# Computed values of surface energy, density of states at the Fermi level and work function for films that contain germanium

Listed here are 7 films that contain germanium together with their surface energy, density of states at the Fermi level and work function, each value having been calculated at the PBE level in the unnamed plane-wave code.

| crystal | crystal structure | film | surface energy (J/m²) | DOS at the Fermi level (states/eV per atom) | work function (eV) |
|---|---|---|---|---|---|
| NiPtSiGe(010) | Pmc2_1 | 17.9 Å | 1.717 | 0.48 | 4.68 |
| TiGe(0001) | P6_3/mmc | 12.7 Å | 1.221 | 0.40 | 4.52 |
| Si2GeC(11-20) | R3m | 6.9 Å | 0.541 | 0.29 | 4.47 |
| Ni2SiGe(001) | P2_1/m | 17.3 Å | 1.337 | 0.34 | 4.43 |
| NiRuGe2(100) | P2_1 | 14.3 Å | 1.399 | 0.45 | 4.41 |
| WSiGe(110) | I4mm | 9.3 Å | 1.922 | 0.62 | 4.39 |
| Li2AgGe(10-11) | R-3m | 7.7 Å | 0.872 | 0.26 | 3.48 |

Of all the entries, WSiGe(110) shows the highest density of states at the Fermi level (0.62 states/eV per atom) and Li2AgGe(10-11) the lowest (0.26 states/eV per atom). As a rule, those crystals whose surface energy is higher also have a density of states at the Fermi level that is higher. An exception is Ni2SiGe(001) compared with TiGe(0001). Its surface energy is higher: 1.337 J/m² versus 1.221 J/m². Its density of states at the Fermi level is lower: 0.34 states/eV per atom versus 0.40 states/eV per atom.